**Minimum direct gap, ionisation energy and electron affinity of films that contain oxygen**

The table below lists minimum direct gap, ionisation energy and electron affinity for 12 films that contain oxygen. All values were calculated with LDA in Quantum ESPRESSO. I took structures that had already been relaxed with PBE.

| crystal | crystal structure | film | minimum direct gap (eV) | ionisation energy (eV) | electron affinity (eV) |
|---|---|---|---|---|---|
| CO2(101) | P4_12_12 | 9.9 Å | 4.66 | 9.7 | 5.08 |
| Ta2O5(010) | Pmmn | 19.7 Å | 1.90 | 6.0 | 4.98 |
| SiO2(110) | I-4 | 12.5 Å | 3.64 | 8.4 | 4.77 |
| Cu2O(111) | Pn-3m | 10.0 Å | 0.51 | 5.3 | 4.76 |
| Ga2O3(0001) | R-3c | 4.5 Å | 2.22 | 6.6 | 4.37 |
| SrCO3(010) | Pnma | 10.3 Å | 3.75 | 6.3 | 2.57 |
| MgBeO2(11-20) | P3m1 | 7.6 Å | 3.45 | 5.7 | 2.25 |
| HfO2(010) | P2_1/c | 10.4 Å | 1.88 | 4.0 | 2.14 |
| Ba2SO(11-20) | P3m1 | 9.2 Å | 2.02 | 4.1 | 2.12 |
| Cs2O(11-20) | R-3m | 8.5 Å | 0.65 | 2.3 | 1.73 |
| BaCO3(11-20) | R3m | 10.8 Å | 3.97 | 5.4 | 1.56 |
| Li2CO3(001) | C2/c | 5.8 Å | 5.16 | 6.3 | 1.26 |

Crystals with a larger minimum direct gap mostly have a higher ionisation energy as well. It is a tendency, not a strict rule. Compare BaCO3(11-20) with Ga2O3(0001). BaCO3(11-20) has the larger minimum direct gap of the two, 3.97 eV against 2.22 eV. Its ionisation energy is still lower, 5.4 eV against 6.6 eV. Averaged over the 4 crystals that contain carbon, the minimum direct gap is 4.38 eV. For the rest it is 2.03 eV.